The table lists the band gap and lattice parameter c of 9 crystals of space group C2/m that contain oxygen, as calculated with r2SCAN+rVV10 in VASP 6.6.1.

```
crystal    band gap (eV)  c (Å)
Ge2OF2               3.4   4.76
PdH12N6O4            0.2   5.94
NaCrO2               2.6   5.54
PdP6H12O4            0.0   7.03
PdGeO3               0.8   6.55
Pb2OF2               3.1   5.42
In2Si2O7             3.6   4.70
Sn2OF2               2.6   5.03
LiCuO2               0.6   5.53
```

Crystals with a larger lattice parameter c tend to have a smaller band gap. This tendency is not followed by NaCrO2 and LiCuO2. Although NaCrO2 has the larger lattice parameter c (5.54 Å, compared with 5.53 Å for LiCuO2), its band gap of 2.6 eV is larger than the 0.6 eV of LiCuO2. A clear difference in band gap is found between NaCrO2 (2.6 eV) and LiCuO2 (0.6 eV), despite a nearly identical lattice parameter c of 5.54 Å and 5.53 Å.